Point defects in crystals that contain silver compared by density of states near the Fermi level, distance to the site's neighbours and change in volume per atom

This table brings together 9 point defects in crystals that contain silver and their density of states near the Fermi level, distance to the site's neighbours and change in volume per atom. The numbers come from PBEsol calculations run in VASP 6.6.1.

```json
[
  {"crystal": "AgO", "crystal structure": "P4_2/mmc", "defect": "5% B, −0.8% biaxial strain in the (001) plane", "DOS within 0.4 eV of the Fermi level (states/eV per atom)": 0.45, "mean distance to neighbours (Å)": 2.09, "change in volume (%)": 0.081},
  {"crystal": "Cu2AgSn", "crystal structure": "P-6m2", "defect": "In-doped, cell of 32 atoms", "DOS within 0.4 eV of the Fermi level (states/eV per atom)": 0.40, "mean distance to neighbours (Å)": 2.67, "change in volume (%)": 0.142},
  {"crystal": "AgPt", "crystal structure": "R-3m", "defect": "25% Li", "DOS within 0.4 eV of the Fermi level (states/eV per atom)": 0.42, "mean distance to neighbours (Å)": 2.78, "change in volume (%)": -2.865},
  {"crystal": "Ag2Pt2WMo3", "crystal structure": "Pm", "defect": "25% Mg", "DOS within 0.4 eV of the Fermi level (states/eV per atom)": 0.80, "mean distance to neighbours (Å)": 2.80, "change in volume (%)": 0.215},
  {"crystal": "Al5Ag", "crystal structure": "C2/m", "defect": "Ga-doped, cell of 36 atoms", "DOS within 0.4 eV of the Fermi level (states/eV per atom)": 0.36, "mean distance to neighbours (Å)": 2.85, "change in volume (%)": 0.087},
  {"crystal": "Ag3Au", "crystal structure": "Cu3Au type", "defect": "Ga-doped, cell of 32 atoms", "DOS within 0.4 eV of the Fermi level (states/eV per atom)": 0.27, "mean distance to neighbours (Å)": 2.85, "change in volume (%)": -0.094},
  {"crystal": "MgAgSb", "crystal structure": "I-4m2", "defect": "Te-doped, +1.2% biaxial strain in the (001) plane, cell of 24 atoms", "DOS within 0.4 eV of the Fermi level (states/eV per atom)": 0.18, "mean distance to neighbours (Å)": 2.87, "change in volume (%)": 0.762},
  {"crystal": "Ag12Sn3Sb", "crystal structure": "Pmm2", "defect": "8.33% Mg", "DOS within 0.4 eV of the Fermi level (states/eV per atom)": 0.26, "mean distance to neighbours (Å)": 2.97, "change in volume (%)": 1.007},
  {"crystal": "AlAg4", "crystal structure": "R-3m", "defect": "25% In", "DOS within 0.4 eV of the Fermi level (states/eV per atom)": 0.29, "mean distance to neighbours (Å)": 3.00, "change in volume (%)": 9.251}
]
```

If you sort the crystals by distance to the site's neighbours, the density of states near the Fermi level generally falls as you go, if not at every single step. Ag2Pt2WMo3 with 25% Mg goes against this: its distance to the site's neighbours is larger than that of In-doped Cu2AgSn (2.80 Å against 2.67 Å), yet its density of states near the Fermi level is higher (0.80 states/eV per atom against 0.40 states/eV per atom). Of all the crystals in the table, Ag2Pt2WMo3 with 25% Mg has the highest density of states near the Fermi level at 0.80 states/eV per atom, while Te-doped MgAgSb has the lowest density of states near the Fermi level at 0.18 states/eV per atom.